Calculated values of mean nearest-neighbour distance and electron mean free path at 300 K for 9 crystals of space group Cmmm follow. Method: r2SCAN. Program: unnamed code.

```
crystal    mean nearest-neighbour distance (Å)  electron mean free path at 300 K (nm)
Nb3Pd                                   2.7731                                   4.77
Al7Cu                                   2.7463                                  15.38
TaWSi2Ge2                               2.6669                                  14.28
Al3CuRu2                                2.5372                                  14.36
Al4Ni3Cu                                2.4866                                  18.70
Al3Ni5                                  2.4580                                  14.40
Y3HfN4                                  2.3444                                  12.87
ZrHf3C4                                 2.3233                                  22.47
Zr3NbC4                                 2.3029                                   7.71
```

In this table, the electron mean free path at 300 K does not follow the mean nearest-neighbour distance in any clear way. Of these crystals, Nb3Pd has the largest mean nearest-neighbour distance, at 2.7731 Å, and Zr3NbC4 the smallest mean nearest-neighbour distance, at 2.3029 Å.